For 11 crystals that contain zirconium, the table gives effective electron mass and effective hole mass. The values come from PBEsol calculations that I run in CP2K. The mean atomic mass is not a calculated result. It follows from the formula alone.

| crystal | electron mass (mₑ) | hole mass (mₑ) | mean atomic mass (u) |
|---|---|---|---|
| Zr3N4 (I-43d) | 0.337 | 0.710 | 47.1 |
| ZrHfPb2O6 (I4mm) | 0.287 | 0.506 | 78.0 |
| K4ZrCO6 (Imm2) | 0.588 | 3.584 | 29.6 |
| ZrSi5N8 (R-3m) | 0.450 | 0.620 | 24.6 |
| BaZr2PbO6 (I-42m) | 0.423 | 1.103 | 62.3 |
| ZrSi7C8 (P3m1) | 0.896 | 0.983 | 24.0 |
| ZrHf3O8 (P2/m) | 0.900 | 1.820 | 62.9 |
| BaCaZrTiO6 (F-43m) | 0.569 | 1.157 | 41.2 |
| Ba2ZrHfO6 (Fm-3m) | 0.469 | 1.162 | 64.0 |
| ZrTiGe2O6 (I4mm) | 0.427 | 0.635 | 38.0 |
| Ba2ZrTiO6 (P4/mmm) | 0.557 | 1.186 | 51.0 |

The effective electron mass ranges from 0.287 mₑ for ZrHfPb2O6 up to 0.900 mₑ for ZrHf3O8. As a rule, though not a strict one, a crystal with a larger effective electron mass also has a larger effective hole mass. Against this tendency, ZrSi7C8 has a larger effective electron mass than Ba2ZrHfO6 (0.896 mₑ against 0.469 mₑ) and yet a smaller effective hole mass (0.983 mₑ against 1.162 mₑ).